For each of 16 films that contain silicon, we calculated the band gap, ionisation energy and electron affinity with MS2, using VASP, and the results are collected in the table below. Before these calculations, the structures had been relaxed with another method, PBEsol.

```
crystal          crystal structure                    film  band gap (eV)  ionisation energy (eV)  electron affinity (eV)
Sr2Ca2SiGe(100)             Pmn2_1                   9.8 Å          0.368                   2.889                   2.521
TiSiC2(11-20)                  R3m                   9.5 Å          0.940                   4.277                   3.336
Si3Ge2Sn(010)                 Imm2         8.1 Å, H-capped          1.231                   4.694                   3.464
SiGe(110)              zinc blende        17.7 Å, H-capped          1.205                   4.731                   3.526
Si2Ge(100)                    C2/m        17.5 Å, H-capped          1.182                   4.870                   3.689
Si3GeC2(010)                    Cc                  10.1 Å          0.208                   4.964                   4.755
SiC(10-10)                  P6_3mc        10.7 Å, H-capped          2.923                   5.291                   2.368
Si3N4(0001)                 P6_3/m                   7.3 Å          2.185                   5.882                   3.697
Ge2SiN4(010)                P2_1/m                   7.6 Å          1.168                   6.031                   4.863
Si5Se2O8(001)                    –  9 Å, Se at the surface          2.821                   6.717                   3.896
SiS2(110)                    I-42d                   7.6 Å          2.680                   6.944                   4.264
HfSiO4(010)                   Cmmm                  16.3 Å          1.635                   7.223                   5.588
Si5S2O8(001)                     –   9 Å, S at the surface          3.356                   7.314                   3.958
SnSiO4(010)                   Cmmm                  12.9 Å          1.780                   7.442                   5.662
SiGeO4(010)                   Cmmm                  15.3 Å          2.584                   7.889                   5.305
SiO2(001)                        –   9 Å, O at the surface          3.991                   8.262                   4.272
```

The ionisation energy is highest for SiO2(001) (8.262 eV) and lowest for Sr2Ca2SiGe(100) (2.889 eV). As a rule, though not without exceptions, the crystals whose electron affinity is larger also have a higher ionisation energy. Look at Si3GeC2(010) and Si5Se2O8(001) to see that the rule is not strict: Si3GeC2(010) has a larger electron affinity (4.755 eV against 3.896 eV), but a lower ionisation energy (4.964 eV against 6.717 eV). Ge2SiN4(010) and Si5S2O8(001) likewise do not follow this pattern. With 4.863 eV, Ge2SiN4(010) has a larger electron affinity than Si5S2O8(001), which has 3.958 eV, but the ionisation energy of Ge2SiN4(010) (6.031 eV) is lower than that of Si5S2O8(001) (7.314 eV). Averaged over the 6 crystals that contain oxygen, the ionisation energy is 7.474 eV. For the remaining crystals the average is 5.057 eV.